Calculated mean nearest-neighbour distance, effective hole mass and band gap of crystals that contain strontium

Calculations with PBE in SIESTA gave the mean nearest-neighbour distance, effective hole mass and band gap shown below for 20 crystals that contain strontium. No calculation is needed for the mean atomic mass, which follows from the formula.

| crystal | structure | mean nearest-neighbour distance (Å) | mean atomic mass (u) | hole mass (mₑ) | band gap (eV) |
|---|---|---|---|---|---|
| SrTe | rock salt | 3.35 | 108 | 0.345 | 2.1 |
| Sr2Ca2Bi2O | Imm2 | 2.82 | 98 | 0.171 | 0.9 |
| SrPbBi4O8 | Amm2 | 2.41 | 90 | 1.088 | 0.9 |
| Sr4Sb2O | I4/mmm | 2.87 | 87 | 0.260 | 1.1 |
| Sr2Ca2Sb2O | Imm2 | 2.79 | 74 | 0.260 | 1.0 |
| SrCaTeS | R3m | 3.04 | 72 | 0.409 | 1.7 |
| SrZrSnPbO6 | P4/mmm | 2.24 | 60 | 1.520 | 1.3 |
| SrS | rock salt | 3.04 | 60 | 0.521 | 2.6 |
| Sr3P4 | Fdd2 | 2.62 | 55 | 1.220 | 0.8 |
| Sr2ScTaO6 | Pmm2 | 2.13 | 50 | 1.465 | 1.4 |
| BaSr2Zr3O9 | Cmmm | 2.26 | 49 | 1.255 | 3.1 |
| SrPbS2O6 | Pm | 1.79 | 45 | 1.587 | 3.7 |
| SrZn3O4 | R-3m | 2.24 | 43 | 1.176 | 1.5 |
| SrCaZrSnO6 | P4/mmm | 2.22 | 43 | 1.473 | 1.4 |
| SrF2 | Pnma | 2.48 | 42 | 2.268 | 7.1 |
| SrLi2TaNbO7 | Cmmm | 2.05 | 41 | 1.631 | 1.7 |
| SrLi2TaNbO7 | Cmcm | 2.05 | 41 | 1.647 | 1.7 |
| SrTiO3 | P4mm | 2.08 | 37 | 1.196 | 1.8 |
| SrMgF4 | R-3m | 2.23 | 31 | 3.443 | 5.6 |
| SrCaMg2O8 | P-1 | 1.76 | 25 | 1.452 | 2.8 |

The extremes of effective hole mass are 3.443 mₑ for SrMgF4 and 0.171 mₑ for Sr2Ca2Bi2O. Crystals with a larger effective hole mass mostly have a lower mean atomic mass. Compare SrZrSnPbO6 and SrZn3O4. The effective hole mass is 1.520 mₑ for SrZrSnPbO6 and 1.176 mₑ for SrZn3O4, and the mean atomic mass is 60 u for SrZrSnPbO6 and 43 u for SrZn3O4. The crystal with the larger effective hole mass thus has the higher mean atomic mass, against the tendency.

Calculated with PBE, band gaps usually come out below the measured values.